Calculated density, electron mean free path at 300 K and phonon-limited resistivity at 300 K, crystals of space group P6_3/mmc

Calculations with PBEsol in the unnamed code gave the density, electron mean free path at 300 K and phonon-limited resistivity at 300 K of 8 crystals of space group P6_3/mmc, which are listed in the table.

```
crystal  density (g/cm³)  electron mean free path at 300 K (nm)  resistivity from phonons at 300 K (μΩ cm)
Ag3Pd               11.1                                   50.6                                       2.08
MgAg3                8.5                                   32.2                                       3.24
Hf2InC              11.7                                   17.4                                      11.85
Ni3Ge                9.4                                   10.6                                      12.36
Ti3GaC2              5.4                                   10.5                                      17.45
ZrAs                 6.9                                    9.7                                      30.37
V2GaC                6.6                                    6.8                                      18.22
Zr2RuB               7.7                                    1.8                                      62.46
```

The highest density in the table belonged to Hf2InC (11.7 g/cm³), the lowest to Ti3GaC2 (5.4 g/cm³). Where the electron mean free path at 300 K was longer, the density was mostly higher too. An example that did not follow was Ti3GaC2 against Zr2RuB. The electron mean free path at 300 K was 10.5 nm for Ti3GaC2 and 1.8 nm for Zr2RuB, yet the density of Ti3GaC2 (5.4 g/cm³) was lower than that of Zr2RuB (7.7 g/cm³). The electron mean free path at 300 K was about the same for Ni3Ge (10.6 nm) and Ti3GaC2 (10.5 nm), while the density was not: 9.4 g/cm³ for Ni3Ge, 5.4 g/cm³ for Ti3GaC2.